Calculated elastic constant C11 and band gap of crystals of two elements

This table holds calculated elastic constant C11 and band gap for 10 crystals of two elements. The method was PBE+D4, and the program was CP2K.

```
crystal              C11 (GPa)  band gap (eV)
SiC (R-3m)              477.77            0.7
InP (zinc blende)        91.96            0.6
AlSb (zinc blende)       81.71            1.2
Li2O (antifluorite)     208.32            5.0
LiAu (CsCl type)         67.68            0.0
Li2S (antifluorite)      89.10            3.4
LaAs (rock salt)        170.62            0.0
LaP (rock salt)         181.85            0.0
ZnAu (CsCl type)        144.35            0.0
LaN (rock salt)         224.85            0.0
```

Mean band gap: 2.8 eV for the 3 crystals that contain lithium, 0.4 eV for the others. In this set, the elastic constant C11 does not follow the band gap.

Band gaps from PBE+D4 tend to be smaller than measured band gaps.